The table below lists the formation energy and mean nearest-neighbour distance of 12 crystals of space group C2/m. All values were calculated with MACE-MPA-0 in MACE.

| crystal | formation energy (eV/atom) | mean nearest-neighbour distance (Å) |
|---|---|---|
| FeCo2Ni3 | −0.03 | 2.47 |
| ZnCd2O3 | −1.21 | 2.19 |
| LiInO | −1.19 | 2.00 |
| HgSiO3 | −1.68 | 1.85 |
| Y3Sc2AlN6 | −1.56 | 2.25 |
| Al6CuRu2 | −0.47 | 2.58 |
| Ge3PbO8 | −1.51 | 1.94 |
| Al6Co | −0.11 | 2.58 |
| Al5In | 0.11 | 2.87 |
| ScGaIn2N4 | −0.32 | 2.23 |
| NbO2 | −2.58 | 1.95 |
| Si3Ge | 0.01 | 2.37 |

A tendency was apparent for the mean nearest-neighbour distance to be larger in crystals whose formation energy was higher. A comparison of LiInO and Y3Sc2AlN6 gave a contrary result: LiInO had a higher formation energy (−1.19 eV/atom, against −1.56 eV/atom for Y3Sc2AlN6), but its mean nearest-neighbour distance was smaller (2.00 Å, against 2.25 Å). Averaged over the 5 crystals that contain oxygen, the formation energy was −1.63 eV/atom, compared with −0.34 eV/atom for the remaining crystals.